This table holds 11 crystals of two elements. The density, mean nearest-neighbour distance, formation energy and minimum direct gap shown for each were calculated with r2SCAN+rVV10 in VASP.

| crystal | structure | density (g/cm³) | mean nearest-neighbour distance (Å) | formation energy (eV/atom) | minimum direct gap (eV) |
|---|---|---|---|---|---|
| NaCl | Cmcm | 2.2 | 2.7390 | −2.0625 | 5.412 |
| BN | Fmm2 | 2.3 | 1.4442 | −1.4489 | 5.179 |
| SnBr2 | Pnma | 5.0 | 2.8144 | −1.0348 | 3.037 |
| TlI | CsCl type | 7.4 | 3.6336 | −0.9139 | 2.361 |
| ZnSe | wurtzite | 5.3 | 2.4442 | −0.8199 | 1.918 |
| BeS | NiAs type | 2.8 | 2.3098 | −0.7287 | 4.041 |
| AlAs | wurtzite | 3.7 | 2.4512 | −0.6015 | 2.286 |
| B2S3 | P3_121 | 2.2 | 1.8030 | −0.4390 | 2.496 |
| CaC2 | I4/mmm | 2.2 | 1.6928 | −0.1852 | 2.655 |
| SiC | P6_3/mmc | 2.3 | 1.7772 | 0.1979 | 1.367 |
| TiGe | zinc blende | 4.1 | 2.5128 | 0.3663 | 0.436 |

Crystals with a higher formation energy mostly have a smaller minimum direct gap. Not every pair fits. The minimum direct gap of CaC2 is larger than that of ZnSe (2.655 eV against 1.918 eV), although the formation energy of CaC2 is higher (−0.1852 eV/atom against −0.8199 eV/atom). I also find an exception in BeS and TlI. With a higher formation energy than TlI (−0.7287 eV/atom versus −0.9139 eV/atom), BeS still has a larger minimum direct gap, 4.041 eV versus 2.361 eV. The highest formation energy in the table belongs to TiGe (0.3663 eV/atom), the lowest to NaCl (−2.0625 eV/atom).